Here we compare minimum optical phonon frequency and band gap for 14 crystals that contain beryllium. The values come from calculations with PBE, run in VASP.

| crystal | min. optical phonon at Γ (cm⁻¹) | band gap (eV) |
|---|---|---|
| KBe2BO3F2 (R32) | 80.20 | 6.037 |
| CsBe2BO3F2 (R32) | 66.42 | 5.938 |
| BeBr2 (P3_121) | 30.41 | 5.011 |
| CaBe3O4 (P-62c) | -140.46 | 3.887 |
| BeSe (P4_2/mnm) | 45.18 | 2.924 |
| Be2C (antifluorite) | 634.11 | 1.157 |
| BeCdTeSe (Pmm2) | 65.57 | 0.955 |
| Be2GaN2Cl (P-6m2) | -214.49 | 0.836 |
| LaBeSbO (P4/nmm) | 32.38 | 0.504 |
| BeAl2P2S (P-6m2) | -67.44 | 0.456 |
| BeAu2 (I4/mmm) | 48.24 | 0.000 |
| Be12Ni (I4/mmm) | 112.54 | 0.000 |
| Be2Cd2TeS3 (P3m1) | 18.04 | 0.000 |
| La2Be3P4 (P-6m2) | 37.00 | 0.000 |

Minimum optical phonon frequency and band gap do not follow each other in any clear way in this set. CsBe2BO3F2 and BeCdTeSe have nearly the same minimum optical phonon frequency, 66.42 cm⁻¹ and 65.57 cm⁻¹. Their band gap differs clearly: 5.938 eV against 0.955 eV. Of all the crystals here, Be2C has the highest minimum optical phonon frequency. Its value is 634.11 cm⁻¹. The lowest minimum optical phonon frequency is that of Be2GaN2Cl, -214.49 cm⁻¹. Band gaps calculated with PBE are usually smaller than measured ones. A minus sign marks an imaginary phonon frequency in this table. Such a mode shows that the structure is not stable in this form.